# Crystals that contain gadolinium: maximum atomic spin moment and mean nearest-neighbour distance

Below are 6 crystals that contain gadolinium with their maximum atomic spin moment and mean nearest-neighbour distance, all computed with PBEsol+U using the unnamed code.

| crystal | structure | max. spin moment of an atom (μB) | mean nearest-neighbour distance (Å) |
|---|---|---|---|
| GdMgHgPt | F-43m | 7.08 | 2.9854 |
| GdAgHgPt | F-43m | 7.07 | 2.9620 |
| GdZnHgPt | F-43m | 7.06 | 2.9336 |
| GdPt3 | Cu3Au type | 7.01 | 2.8906 |
| GdRu3 | Cu3Au type | 7.00 | 2.8332 |
| GdIr3 | Cu3Au type | 7.00 | 2.8468 |

GdMgHgPt has the largest mean nearest-neighbour distance in the table (2.9854 Å), and GdRu3 has the smallest mean nearest-neighbour distance (2.8332 Å). Sorting by mean nearest-neighbour distance roughly sorts by maximum atomic spin moment as well, with larger maximum atomic spin moments mostly among crystals of larger mean nearest-neighbour distance.